Using UPET at the PET-OMat-S level, we have calculated the density and volume per atom of 10 crystals that contain oxygen. The results are collected in the table below. The mean atomic mass requires no calculation, as it is fixed by the chemical formula.

```
crystal                    mean atomic mass (u)  density (g/cm³)  volume per atom (Å³)
TiGeO4 (P-4m2)                            30.75              4.9                 10.35
SrYCoO4 (Cmcm)                            42.78              5.8                 12.18
ScAlSb2O6 (C2/m)                          41.15              5.3                 12.87
Sc2GaInCd2O8 (C2/m)                       44.80              5.6                 13.34
CoPdSO (R3m)                              53.35              6.7                 13.23
HfNbVMoO8 (P2)                            45.52              5.6                 13.40
CaCoO3 (cubic perovskite)                 29.40              4.5                 10.78
CoPtO2 (R-3m)                             71.50             11.3                 10.49
Zn2GaAgO4 (P2/m)                          46.54              6.5                 11.81
KNbO3 (P4mm)                              36.00              4.4                 13.73
```

Of the crystals considered, CoPtO2 has the highest density, at 11.3 g/cm³, whereas KNbO3 has the lowest, at 4.4 g/cm³. A higher density is, for the most part, accompanied by a higher mean atomic mass.

Comparing SrYCoO4 with HfNbVMoO8 illustrates a departure from the trend. With a density of 5.8 g/cm³ against 5.6 g/cm³, SrYCoO4 might be expected to follow the pattern, yet its mean atomic mass of 42.78 u is lower than the 45.52 u found for HfNbVMoO8. The lower density of HfNbVMoO8 relative to SrYCoO4, despite its heavier atoms, arises entirely from its larger volume per atom (13.40 Å³ against 12.18 Å³).